A table of calculated work function, mean nearest-neighbour distance and surface energy for films with (001) faces

We calculated the work function, mean nearest-neighbour distance and surface energy of 8 films with (001) faces with PBEsol, using the unnamed plane-wave code, and collected the results in the table below.

| crystal | crystal structure | film | work function (eV) | mean nearest-neighbour distance (Å) | surface energy (J/m²) |
|---|---|---|---|---|---|
| W2MoSiGe5(001) | C2 | 13.5 Å | 4.43 | 2.5272 | 1.397 |
| NiGe(001) | Pnma | 8.6 Å | 4.56 | 2.3314 | 1.675 |
| W2C(001) | Pbcn | 5.2 Å | 4.12 | 2.0503 | 3.536 |
| RuO2(001) | rutile | 20.1 Å | 4.39 | 1.9123 | 1.968 |
| V4Pd5(001) | I4/mmm | 5.5 Å | 4.59 | 2.5380 | 2.217 |
| Cu(001) | fcc | 10.7 Å | 4.62 | 2.4919 | 1.837 |
| RhGe(001) | P2_13 | 9.7 Å | 4.59 | 2.4759 | 1.358 |
| Rh2WO6(001) | P4_2/mnm | 18.0 Å | 4.42 | 1.9258 | 1.591 |

In general, a larger work function went together with a larger mean nearest-neighbour distance, although not in every case. The comparison of RhGe(001) with W2MoSiGe5(001) ran counter to this: a work function of 4.59 eV against 4.43 eV came with a mean nearest-neighbour distance of 2.4759 Å against 2.5272 Å, so the mean nearest-neighbour distance of RhGe(001) was smaller. For W2MoSiGe5(001) and Rh2WO6(001), the work function was almost equal (4.43 eV against 4.42 eV), whereas the mean nearest-neighbour distance differed clearly (2.5272 Å against 1.9258 Å).